Tabulated Drude plasma energy, basal-plane product of resistivity and mean free path and lattice parameter c of crystals of space group I-4m2 that contain silicon

Listed below are 6 crystals of space group I-4m2 that contain silicon together with their Drude plasma energy, basal-plane product of resistivity and mean free path and lattice parameter c, as calculated with r2SCAN using the unnamed code.

| crystal | Drude plasma energy (eV) | basal-plane product of resistivity and mean free path (×10⁻¹⁶ Ω m²) | c (Å) |
|---|---|---|---|
| BaMgSi3 | 4.31 | 19.858 | 11.2699 |
| HfPtRuSi2 | 5.04 | 16.759 | 9.8778 |
| ZrPtRuSi2 | 4.96 | 16.723 | 9.9317 |
| HfPdRuSi2 | 4.97 | 16.471 | 9.9537 |
| HfNiRuSi2 | 4.71 | 16.243 | 9.8684 |
| TiPtRuSi2 | 4.40 | 15.777 | 9.8000 |

No clear trend connects the Drude plasma energy with the basal-plane product of resistivity and mean free path among these crystals. With 5.04 eV, the Drude plasma energy of HfPtRuSi2 is the highest in the table. That of BaMgSi3, 4.31 eV, is the lowest.